Calculated maximum atomic spin moments for crystals that contain iron

12 crystals that contain iron were calculated with HSE03 in the unnamed code. The table gives their maximum atomic spin moments. Structures were relaxed beforehand with PBEsol. The column of mean atomic mass was taken from the formulas, not computed.

| crystal | structure | mean atomic mass (u) | max. spin moment of an atom (μB) |
|---|---|---|---|
| FeNiPd2 | P4/mmm | 82 | 3.691 |
| FeCu2SnSe4 | I-42m | 77 | 3.340 |
| BaSrFeBiO6 | F-43m | 59 | 3.121 |
| LaLuFe2O6 | R32 | 52 | 3.963 |
| GaFe2BiO6 | R3 | 49 | 3.917 |
| Fe3O4 | Fd-3m | 33 | 3.807 |
| Cr2FeO4 | spinel | 32 | 3.334 |
| Fe2O3 | R-3c | 32 | 0.892 |
| MgFeO2 | R-3m | 28 | 3.494 |
| AlFeO3 | R32 | 26 | 3.925 |
| LiFeO2 | R-3m | 24 | 0.915 |
| FeBO3 | R-3c | 23 | 4.124 |

The mean atomic mass and the maximum atomic spin moment do not follow each other in any clear way here. The maximum atomic spin moment ranges from 0.892 μB for Fe2O3 to 4.124 μB for FeBO3.